**Crystals that contain lead and their effective hole mass, formation energy, minimum direct gap and volume per atom**

Calculated values of effective hole mass, formation energy, minimum direct gap and volume per atom are reported here for 7 crystals that contain lead. They were obtained with VASP 6.6.1 at the LDA level.

| crystal | structure | hole mass (mₑ) | formation energy (eV/atom) | minimum direct gap (eV) | volume per atom (Å³) |
|---|---|---|---|---|---|
| HfTi2Pb3O9 | Cm | 0.50 | -2.760 | 2.314 | 12.557 |
| MgPbS2 | R3m | 0.67 | -0.881 | 1.586 | 26.906 |
| SrZr2PbO6 | Amm2 | 1.50 | -3.246 | 3.725 | 14.011 |
| Cs2Pb2Br3Cl3 | Cm | 0.19 | -1.576 | 1.507 | 36.415 |
| Zr2SnPbO6 | Pmm2 | 0.53 | -2.807 | 1.664 | 13.967 |
| CsPbBr2Cl | P4/mmm | 0.12 | -1.548 | 1.188 | 37.101 |
| BaZr2PbO6 | Pm | 0.67 | -3.259 | 3.431 | 14.309 |

The volume per atom ranges from 12.557 Å³ for HfTi2Pb3O9 to 37.101 Å³ for CsPbBr2Cl. On the whole, the minimum direct gap tends to be smaller where the volume per atom is larger. SrZr2PbO6 and HfTi2Pb3O9 provide a counterexample. The volume per atom of SrZr2PbO6 is larger (14.011 Å³ against 12.557 Å³), but the minimum direct gap of SrZr2PbO6 is larger (3.725 eV against 2.314 eV). The same departure from the trend is seen for BaZr2PbO6 and Zr2SnPbO6: the volume per atom is larger for BaZr2PbO6 (14.309 Å³) than for Zr2SnPbO6 (13.967 Å³), but the minimum direct gap of BaZr2PbO6 (3.431 eV) is larger than that of Zr2SnPbO6 (1.664 eV). With a volume per atom of 14.011 Å³ for SrZr2PbO6 and 13.967 Å³ for Zr2SnPbO6, the two crystals are almost equal in this respect, but the minimum direct gap is 3.725 eV for SrZr2PbO6 and 1.664 eV for Zr2SnPbO6. The 4 crystals that contain oxygen have a mean volume per atom of 13.711 Å³, compared with 33.474 Å³ for the remainder.